## Table of distance to the site's neighbours and change in volume per atom for gallium-doped crystals that contain silicon

The table below gives calculated distance to the site's neighbours and change in volume per atom for 10 gallium-doped crystals that contain silicon, obtained with PET-OMat-S as implemented in UPET 0.3.1.

| crystal | crystal structure | defect | mean distance to neighbours (Å) | change in volume (%) |
|---|---|---|---|---|
| SiC | zinc blende | Ga-doped, cell of 54 atoms | 2.0048 | 0.90 |
| Si2Ge3C | P3m1 | Ga-doped, cell of 54 atoms | 2.3570 | 0.28 |
| Si3Sn | P3m1 | Ga-doped, cell of 36 atoms | 2.4074 | -1.25 |
| SiO2 | C222_1 | Ga-doped, cell of 36 atoms | 1.8330 | 1.18 |
| Si6GeSn5 | P3m1 | Ga-doped, cell of 36 atoms | 2.4990 | -1.34 |
| Si5GeSnC5 | P3m1 | Ga-doped, cell of 36 atoms | 2.0911 | 1.26 |
| V2Si3C5 | P3m1 | Ga-doped, cell of 40 atoms | 2.0124 | 1.01 |
| Si | diamond | Ga-doped, cell of 32 atoms | 2.4035 | 0.79 |
| TiNb2MoSi8 | C222 | Ga-doped, cell of 24 atoms | 2.8567 | 0.83 |
| SrSiO3 | C2/c | Ga-doped, cell of 30 atoms | 1.8619 | 2.04 |

The largest distance to the site's neighbours in the table belongs to Ga-doped TiNb2MoSi8 (2.8567 Å), and the smallest to Ga-doped SiO2 (1.8330 Å). On the whole, change in volume per atom and distance to the site's neighbours move in opposite directions: where the change in volume per atom is larger, the distance to the site's neighbours tends to be smaller. One counter-example is Ga-doped Si5GeSnC5, whose change in volume per atom of 1.26 % is larger than the 0.90 % of Ga-doped SiC. Even so, its distance to the site's neighbours is larger, at 2.0911 Å compared with 2.0048 Å. Ga-doped TiNb2MoSi8 and Ga-doped Si2Ge3C also run against the trend. At 0.83 %, the change in volume per atom of Ga-doped TiNb2MoSi8 is larger than that of Ga-doped Si2Ge3C, which is 0.28 %. Even so, Ga-doped TiNb2MoSi8 has the larger distance to the site's neighbours: 2.8567 Å, compared with 2.3570 Å for Ga-doped Si2Ge3C.